### Change in volume per atom, maximum gap near the Fermi level, substitution energy and distance to the site's neighbours: calculated values for point defects in crystals that contain tungsten

Below are the change in volume per atom, maximum gap near the Fermi level, substitution energy and distance to the site's neighbours of 8 point defects in crystals that contain tungsten. Each value was computed with rev-vdW-DF2 in Quantum ESPRESSO.

```
crystal   crystal structure                                                                defect  change in volume (%)  max. gap near the Fermi level (eV)  substitution energy (eV)  mean distance to neighbours (Å)
WMoTe3Se               P3m1                                            Nb-doped, cell of 24 atoms                 0.391                               0.387                     -1.03                             2.69
WMoS4                 P-6m2  Nb-doped, +1.6% biaxial strain in the (0001) plane, cell of 24 atoms                -1.016                               0.338                     -0.84                             2.45
WMoTe3S                P3m1                                            Se-doped, cell of 24 atoms                -0.992                               0.389                     -0.73                             2.54
W4Te7Se                  Pm                                            Mo-doped, cell of 24 atoms                -0.035                               0.708                     -0.57                             2.69
WTe2               P6_3/mmc                                            Bi-doped, cell of 24 atoms                -0.163                               0.584                      1.46                             2.88
WMoTeS3                P3m1                                            As-doped, cell of 24 atoms                -0.230                               0.275                      1.55                             2.56
WS2                P6_3/mmc                                             P-doped, cell of 24 atoms                -0.804                               0.671                      1.84                             2.43
WMoSe4                P-6m2                                            In-doped, cell of 24 atoms                 3.221                               0.384                      4.30                             2.67
```

With some exceptions, the crystals with larger changes in volume per atom are also those with larger distances to the site's neighbours. In-doped WMoSe4 and Bi-doped WTe2 run against this tendency. Although the change in volume per atom of In-doped WMoSe4 is larger, 3.221 % as against -0.163 %, its distance to the site's neighbours (2.67 Å) is smaller than that of Bi-doped WTe2 (2.88 Å). Averaged over the 3 crystals that contain selenium, the change in volume per atom is 1.192 %, compared with -0.641 % for the rest. The defects are neutral, and their energies refer to atoms exchanged with the pure elements.